This table collects calculated maximum atomic spin moment, change in volume per atom and maximum gap near the Fermi level for 8 vanadium-doped crystals, obtained with r2SCAN+D3(BJ)-ATM in the unnamed code.

```
crystal,crystal structure,defect,max. spin moment of an atom (μB),change in volume (%),max. gap near the Fermi level (eV)
K3NaSe2O8,P-3m1,"V-doped, cell of 42 atoms",0.39,0.72,4.49
CaMoO4,I4_1/a,"V-doped, cell of 48 atoms",0.20,-0.28,3.53
Sr2ZnMoO6,I4/m,"V-doped, cell of 40 atoms",0.09,-1.53,2.10
In2O3,R-3c,"V-doped, cell of 40 atoms",1.60,-1.29,2.06
GaN,wurtzite,"V-doped, cell of 48 atoms",1.58,0.35,1.74
GeSnO4,Cmmm,"V-doped, cell of 24 atoms",0.80,0.61,1.24
HfTi3O8,Immm,"V-doped, cell of 36 atoms",0.79,-0.47,0.92
GaCuSe2,I-42d,"V-doped, cell of 40 atoms",2.78,1.31,0.37
```

The maximum gap near the Fermi level and the maximum atomic spin moment tend to move in opposite directions: a larger maximum gap near the Fermi level usually goes with a smaller maximum atomic spin moment. V-doped In2O3 and V-doped HfTi3O8 break the pattern. The maximum gap near the Fermi level is 2.06 eV for V-doped In2O3 and 0.92 eV for V-doped HfTi3O8, yet the maximum atomic spin moment of V-doped In2O3, 1.60 μB, is larger than the 0.79 μB of V-doped HfTi3O8. Likewise, V-doped K3NaSe2O8 has a larger maximum gap near the Fermi level than V-doped Sr2ZnMoO6 (4.49 eV and 2.10 eV), while its maximum atomic spin moment is larger, with 0.39 μB compared with 0.09 μB. V-doped GaCuSe2 has the largest maximum atomic spin moment in the table, 2.78 μB, and V-doped Sr2ZnMoO6 has the smallest, 0.09 μB. A similar maximum gap near the Fermi level does not mean a similar maximum atomic spin moment here: V-doped Sr2ZnMoO6 and V-doped In2O3 have 2.10 eV and 2.06 eV, but 0.09 μB and 1.60 μB.